# Worked example: mean nearest-neighbour distance and net spin moment per atom of films that contain chromium

The table below lists the mean nearest-neighbour distance and net spin moment per atom of 16 films that contain chromium, all calculated with PBEsol in VASP 6.6.1.

| crystal | crystal structure | film | mean nearest-neighbour distance (Å) | net moment per atom (μB) |
|---|---|---|---|---|
| CrMoSn4(0001) | – | 10 Å, Mo at the surface | 2.7697 | 0.484 |
| MnCrTe2(11-20) | P-3m1 | 4.1 Å | 2.6746 | 1.856 |
| CrSb(11-20) | NiAs type | 5.9 Å | 2.6597 | 1.504 |
| CrFeTe2(11-20) | P-3m1 | 4.0 Å | 2.5803 | 1.227 |
| CrCdSe2(11-20) | R3m | 4.2 Å | 2.4820 | 1.000 |
| CrSe(11-20) | NiAs type | 3.7 Å | 2.4423 | 1.397 |
| Nb2CrFe(110) | P4/mmm | 4.3 Å | 2.4358 | 0.413 |
| CrAgTeSe(11-20) | R3m | 4.3 Å | 2.4318 | 0.750 |
| NaCrS2(11-20) | R-3m | 7.1 Å | 2.4130 | 0.750 |
| LiCrPBr(11-20) | P3m1 | 5.3 Å | 2.3479 | 0.750 |
| CrCo2Si(110) | Heusler | 3.9 Å | 2.3335 | 0.608 |
| CrFeAs2(010) | Pmc2_1 | 18.1 Å | 2.3311 | 0.631 |
| Ti2CrN3(001) | Immm | 17.5 Å | 2.0348 | 0.340 |
| Ti3Cr2N5(11-20) | – | 7 Å, Cr at the surface | 1.9830 | 0.366 |
| TiCrN2(110) | P4/mmm | 4.2 Å | 1.9716 | 0.502 |
| Cr3Mo2B10(11-20) | – | 7 Å, Mo at the surface | 1.8625 | 0.064 |

The largest mean nearest-neighbour distance in the table is that of CrMoSn4(0001), at 2.7697 Å. At the other end stands Cr3Mo2B10(11-20), with 1.8625 Å. If we order the crystals by mean nearest-neighbour distance, the net spin moment per atom mostly increases along the list as well. A case that runs against it is CrMoSn4(0001), whose mean nearest-neighbour distance of 2.7697 Å exceeds the 2.4423 Å of CrSe(11-20), while its net spin moment per atom of 0.484 μB is smaller than the value for CrSe(11-20), 1.397 μB. Another exception is found when we compare Nb2CrFe(110) with CrFeAs2(010). The mean nearest-neighbour distance of Nb2CrFe(110) is larger, 2.4358 Å against 2.3311 Å, but its net spin moment per atom is smaller: 0.413 μB for Nb2CrFe(110) and 0.631 μB for CrFeAs2(010). Look at CrSe(11-20) (mean nearest-neighbour distance 2.4423 Å, net spin moment per atom 1.397 μB) and Nb2CrFe(110) (mean nearest-neighbour distance 2.4358 Å, net spin moment per atom 0.413 μB): close in the one, clearly apart in the other.